## Listing of volume per atom, density of states at the Fermi level and formation energy for crystals that contain nickel

All values below come from PBE calculations in GPAW 26.7.0 and give the volume per atom, density of states at the Fermi level and formation energy of 14 crystals that contain nickel.

```
crystal,structure,volume per atom (Å³),DOS at the Fermi level (states/eV per atom),formation energy (eV/atom)
NiAg,R-3m,14.315,1.039,0.2758
CoNiRu,I4mm,11.887,1.381,0.1376
CoNiMo,I4mm,12.396,1.123,0.0561
NiCu,I4_1/amd,11.373,1.029,0.0442
NiIrSi,half-Heusler,14.256,0.825,0.0215
NiTe,NiAs type,18.459,0.577,-0.1866
LiMg2In2Ni3,P-4m2,15.320,0.488,-0.2235
CoNi2Cu3P3,Amm2,11.956,0.531,-0.2506
CoNiSiGe,P2_1,12.002,0.487,-0.3182
NiPtGe2,Pmn2_1,15.398,0.315,-0.3763
Fe3CoNi2P3,Amm2,11.038,0.805,-0.4828
Mn3CoNi2P3,Amm2,11.451,0.468,-0.5683
NiIrSi2,Pmn2_1,13.563,0.166,-0.6078
BaNi2As2,I4/mmm,20.460,0.771,-0.6539
```

Crystals with a higher density of states at the Fermi level tend to have a higher formation energy as well. Compare Fe3CoNi2P3 with LiMg2In2Ni3: the density of states at the Fermi level of Fe3CoNi2P3 is higher at 0.805 states/eV per atom (against 0.488 states/eV per atom), but its formation energy of −0.4828 eV/atom is lower than the −0.2235 eV/atom of LiMg2In2Ni3.

BaNi2As2 and CoNiSiGe likewise go against the tendency. The density of states at the Fermi level of BaNi2As2 is higher (0.771 states/eV per atom against 0.487 states/eV per atom), while its formation energy is lower (−0.6539 eV/atom against −0.3182 eV/atom for CoNiSiGe). At the top in density of states at the Fermi level stands CoNiRu with 1.381 states/eV per atom, at the bottom NiIrSi2 with 0.166 states/eV per atom.

Calculations with PBE usually overestimate volumes slightly. The densities are then slightly too low.